For 7 crystals of three elements, we report the effective hole mass, effective electron mass and minimum direct gap as obtained from calculations with LDA, run in FLEUR. The crystal structures used here had already been relaxed with PBEsol before these calculations were run. The mean atomic mass listed here follows from the formula and is therefore independent of the calculations.

| crystal | hole mass (mₑ) | electron mass (mₑ) | mean atomic mass (u) | minimum direct gap (eV) |
|---|---|---|---|---|
| KTlO (C2/m) | 1.525 | 0.38 | 86.49 | 1.7 |
| PtSn3S8 (R-3m) | 1.224 | 0.46 | 67.31 | 0.9 |
| CdZnS2 (P-4m2) | 0.293 | 0.13 | 60.48 | 1.2 |
| TiSn3S8 (R-3m) | 0.776 | 0.59 | 55.04 | 0.4 |
| SiSnC2 (P6_3mc) | 0.511 | 0.36 | 42.70 | 2.4 |
| CaTiO3 (cubic perovskite) | 1.249 | 0.53 | 27.19 | 2.3 |
| CaLiP (P-62m) | 0.308 | 0.35 | 26.00 | 1.2 |

The effective electron mass is largest for TiSn3S8, with 0.59 mₑ, and smallest for CdZnS2, with 0.13 mₑ. In general, the effective electron mass follows the effective hole mass: where the effective hole mass is larger, the effective electron mass is usually larger too. Set against TiSn3S8, KTlO breaks the pattern: with 1.525 mₑ its effective hole mass is larger than the 0.776 mₑ of TiSn3S8, but with 0.38 mₑ its effective electron mass is smaller than the 0.59 mₑ of TiSn3S8.